### Density and volume per atom of crystals that contain lithium

The table below lists the density and volume per atom of 10 crystals that contain lithium, calculated with SevenNet-0 in SevenNet. The mean atomic mass in the table is not a calculated result. It follows directly from the formula.

```
crystal         structure  mean atomic mass (u)  density (g/cm³)  volume per atom (Å³)
Li4H3ClO3          P2_1/m                  10.4            1.516                11.375
CaLiO2             P4/mmm                  19.8            2.800                11.715
Li3CuF6            P2_1/c                  19.8            3.284                10.028
Li2Ga2Se3S             C2                  52.8            3.769                23.257
Li5TaO5              C2/m                  26.9            4.439                10.054
LiInTe2             I-42d                  94.2            4.616                33.900
LiAgO                 R3m                  43.6            5.798                12.488
LiAlPb2O6          P4/mmm                  54.4            6.321                14.300
LiOsO3               R-3c                  49.0            7.947                10.245
NaLi2Lu3Rh3Sb3       Imm2                 103.0            9.303                18.382
```

The mean atomic mass mostly rises along with the density. LiOsO3 does not fit this tendency. Its density is higher than that of LiInTe2 (7.947 g/cm³ against 4.616 g/cm³), yet its mean atomic mass is lower (49.0 u against 94.2 u).

The atoms in LiInTe2 are spread over more space than those in LiOsO3, with 33.900 Å³ per atom against 10.245 Å³. That is why LiInTe2 ends up less dense despite its heavier atoms, since density is mean atomic mass over volume per atom. NaLi2Lu3Rh3Sb3 has the highest density in the table, at 9.303 g/cm³, and Li4H3ClO3 the lowest, at 1.516 g/cm³.